### Density and minimum direct gap of crystals of three elements

The table lists the density and minimum direct gap of 10 crystals of three elements, calculated with optB88-vdW in SIESTA.

| crystal | density (g/cm³) | minimum direct gap (eV) |
|---|---|---|
| GaInN2 (R-3m) | 7.571 | 0.28 |
| InAgBr2 (P-3m1) | 5.440 | 1.87 |
| GaBiO3 (cubic perovskite) | 9.048 | 1.89 |
| Si3Ge3N8 (Imm2) | 5.157 | 1.91 |
| Ca5Se4O (I4/mmm) | 3.693 | 1.95 |
| Mg4PCl5 (P-62m) | 2.025 | 2.80 |
| MgZnO2 (Pmmn) | 5.149 | 2.89 |
| Mg3ZnO4 (C2/m) | 4.316 | 3.63 |
| BaIF (P4/nmm) | 5.365 | 4.25 |
| KCaCl3 (cubic perovskite) | 2.021 | 5.09 |

For most crystals in the table, a higher density is accompanied by a smaller minimum direct gap. One deviation is found for BaIF and Ca5Se4O. The density is 5.365 g/cm³ for BaIF and 3.693 g/cm³ for Ca5Se4O, while the minimum direct gap is 4.25 eV and 1.95 eV, so the minimum direct gap of BaIF is larger despite its higher density. Likewise, a higher density is obtained for Mg3ZnO4 than for Mg4PCl5 (4.316 g/cm³ against 2.025 g/cm³), while the minimum direct gap of Mg3ZnO4, at 3.63 eV, is larger than the 2.80 eV computed for Mg4PCl5. Mg4PCl5 and KCaCl3 have nearly the same density (2.025 g/cm³ and 2.021 g/cm³), but clearly different values of the minimum direct gap (2.80 eV and 5.09 eV).